Calculated band gaps for crystals of space group Fm-3m that contain iodine

For 6 crystals of space group Fm-3m that contain iodine, band gaps were calculated with PBEsol using FLEUR MaX-R8.1. The results are tabulated below. All structures had been relaxed with r2SCAN before these calculations. The mean atomic mass is derived from the formula rather than computed.

| crystal | mean atomic mass (u) | band gap (eV) |
|---|---|---|
| Cs2PtI6 | 135.8 | 0.51 |
| Cs2HfI6 | 134.0 | 2.11 |
| Rb2PtI6 | 125.3 | 0.37 |
| Rb2TeI6 | 117.8 | 1.21 |
| K2PtI6 | 115.0 | 0.29 |
| Na2PtI6 | 111.4 | 0.18 |

Cs2HfI6 has the largest band gap in the table, 2.11 eV. The smallest band gap, 0.18 eV, belongs to Na2PtI6. In most cases, the band gap increases as the mean atomic mass does.

One exception is Cs2PtI6 compared with Cs2HfI6: its mean atomic mass is higher (135.8 u against 134.0 u), but its band gap is smaller (0.51 eV against 2.11 eV). Along Na2PtI6 0.18 eV, K2PtI6 0.29 eV, Rb2PtI6 0.37 eV, Cs2PtI6 0.51 eV, where only one element changes down its group, the band gap rises at each step.